## Volume per atom and electronic permittivity of crystals of space group R-3 that contain fluorine

The table lists volume per atom and electronic permittivity for 6 crystals of space group R-3 that contain fluorine. All values were calculated with r2SCAN in the unnamed code.

| crystal | volume per atom (Å³) | electronic relative permittivity |
|---|---|---|
| RbSbF6 | 16.12 | 2.01 |
| TiZnF6 | 12.91 | 2.54 |
| HfZnF6 | 14.49 | 2.20 |
| ZrZnF6 | 14.84 | 2.22 |
| ScInF6 | 15.32 | 2.17 |
| NbGaF6 | 22.64 | 2.15 |

Where the electronic permittivity is higher, the volume per atom is mostly smaller. Compare ZrZnF6 with HfZnF6. The electronic permittivity is 2.22 for ZrZnF6 and 2.20 for HfZnF6. The volume per atom is 14.84 Å³ and 14.49 Å³. So ZrZnF6 has the higher electronic permittivity and yet the larger volume per atom. NbGaF6 has the largest volume per atom in the table, 22.64 Å³. TiZnF6 has the smallest volume per atom, 12.91 Å³.